### Overview of the calculated maximum atomic spin moments of crystals that contain cobalt

The table reports maximum atomic spin moments for 19 crystals that contain cobalt. These values were not measured but calculated, with LDA in SIESTA 5.4.2. Prior to these calculations, the structures were relaxed with PBE. No calculation is required for the mean atomic mass, which is determined by the formula.

```
crystal       structure  mean atomic mass (u)  max. spin moment of an atom (μB)
CoCu2Ag            Cmmm                  73.5                             1.493
Fe7Co              Cmmm                  56.2                             2.454
FeCoPd2            Cmmm                  81.9                             2.972
BaCo2AsPO8           R3                  37.6                             2.554
Ti3Co3SiGe2         P-6                  54.9                             0.001
GaInCo2Cu2        P-6m2                  71.6                             0.946
FeCo6Ni5           P3m1                  58.6                             2.426
Co2AgRh            P3m1                  82.2                             1.744
In4Co6AgPd         Pmm2                  85.6                             1.381
Co2Cu4PtRu         P4mm                  83.5                             1.633
In4CoNi5AgPd       Pmm2                  85.5                             0.712
Co2Cu4PdPt         P4mm                  84.2                             1.745
Sr2CoWS6          Fm-3m                  61.0                             1.059
CoCu            WC type                  61.2                             1.516
Fe5Co2Pd3        P4/mmm                  71.6                             3.014
Co3O4             Fd-3m                  34.4                             2.114
TaCo6Mo          P4/mmm                  78.8                             0.001
Co2Rh              C2/m                  73.6                             1.721
Fe2Co2Pd3          I4mm                  78.4                             2.882
```

- Despite almost equal mean atomic masses, 81.9 u for FeCoPd2 and 82.2 u for Co2AgRh, the two differ markedly in maximum atomic spin moment: 2.972 μB against 1.744 μB.
- A clear correlation between mean atomic mass and maximum atomic spin moment is not found in the present data.
- When the table is divided into the 5 crystals that contain iron and the others, mean maximum atomic spin moments of 2.750 μB and 1.330 μB are found, respectively.